For 11 crystals of space group Cm, we worked out the formation energy, band gap, volume per atom and density. The method was r2SCAN, and the program was VASP. The table shows the values.

| crystal | formation energy (eV/atom) | band gap (eV) | volume per atom (Å³) | density (g/cm³) |
|---|---|---|---|---|
| GaAl3N4 | -1.44 | 4.1 | 10.6 | 4.0 |
| AlGaIn2S5O | -1.00 | 1.0 | 19.3 | 4.3 |
| VCrB2 | -0.65 | 0.0 | 8.6 | 6.0 |
| Cd6Te3Se2S | -0.65 | 0.9 | 31.3 | 5.5 |
| Ga3InAs2P2 | -0.45 | 1.2 | 22.8 | 4.9 |
| NbMoAs4 | -0.43 | 0.0 | 17.6 | 7.7 |
| Al3Ga3Sb2As4 | -0.42 | 1.0 | 24.8 | 4.6 |
| In8SbAs6P | -0.36 | 0.0 | 28.9 | 5.5 |
| VWSi3Ge | -0.25 | 0.0 | 13.5 | 8.1 |
| TaNb5Sb6 | -0.19 | 0.0 | 21.3 | 9.0 |
| Si5Ge3SnC3 | 0.26 | 0.0 | 15.9 | 4.5 |

- Crystals with a higher density mostly have a smaller band gap. This is a trend, not a strict rule.
- Cd6Te3Se2S and Si5Ge3SnC3 go against this trend. The density of Cd6Te3Se2S is higher (5.5 g/cm³ against 4.5 g/cm³). But its band gap is larger (0.9 eV against 0.0 eV).
- TaNb5Sb6 has the highest density in the table, at 9.0 g/cm³. GaAl3N4 has the lowest density, at 4.0 g/cm³.
- Of the crystals in the table, 4 contain gallium. On average, their density is 4.5 g/cm³. For the remaining ones it is 6.6 g/cm³.

Not all of these crystals may be possible to make. Calculations like these cannot tell. Some exist only on paper.